### Table of band gaps for crystals of space group P-3m1

Calculations with PBE+SOC in GPAW give the band gaps of the 8 crystals of space group P-3m1 shown in the table. Before these calculations, the structures were relaxed with PBEsol. The mean atomic mass is not a calculated result but follows from the chemical formula.

| crystal | band gap (eV) | mean atomic mass (u) |
|---|---|---|
| Ba2HfTiSe6 | 0.0 | 97.5 |
| Zn3Te2Se | 0.0 | 88.4 |
| La2O3 | 3.8 | 65.2 |
| TaNbC2 | 0.0 | 74.5 |
| Sc2O3 | 3.5 | 27.6 |
| Sc2AlN3 | 0.4 | 26.5 |
| Cd3Te2Se | 0.0 | 111.9 |
| Y2O3 | 4.2 | 45.2 |

In the series Sc2O3 3.5 eV, Y2O3 4.2 eV, La2O3 3.8 eV, where one element moves down a group of the periodic table, the band gap does not change in one direction throughout. In most cases the band gap is smaller where the mean atomic mass is higher.

Although the mean atomic mass of La2O3 is higher than that of Sc2AlN3 (65.2 u against 26.5 u), its band gap is larger (3.8 eV against 0.4 eV). Crystals that contain oxygen, 3 in number, average a band gap of 3.8 eV, the others 0.1 eV.